Films that contain potassium: electron affinity, ionisation energy and band gap

For 7 films that contain potassium, the electron affinity, ionisation energy and band gap were calculated with PBEsol using GPAW. The results are collected in the following table. The crystal structures had been relaxed with PBE beforehand.

```
crystal	crystal structure	film	electron affinity (eV)	ionisation energy (eV)	band gap (eV)
Cs2KI3(001)	–	11 Å, Cs at the surface	1.190	5.0	3.843
KCl(110)	CsCl type	10.9 Å	1.387	5.6	4.197
Rb2KI3(001)	–	11 Å, Rb at the surface	1.652	5.5	3.875
CsKBr2(11-20)	R-3m	9.9 Å	1.690	5.5	3.789
KI(001)	–	11 Å, K at the surface	1.867	5.7	3.872
KNa2I3(001)	–	11 Å, Na at the surface	2.799	6.1	3.335
KIO4(001)	I4_1/a	13.0 Å	5.160	7.8	2.606
```

Of all crystals listed, KIO4(001) shows the highest ionisation energy (7.8 eV). At the other end of the range stands Cs2KI3(001), with 5.0 eV. The data suggest that electron affinity and ionisation energy are linked, in the sense that a higher ionisation energy is mostly found together with a larger electron affinity. The trend does not hold for all pairs. The electron affinity of CsKBr2(11-20) is larger than that of KCl(110) (1.690 eV against 1.387 eV), but its ionisation energy is lower (5.5 eV against 5.6 eV).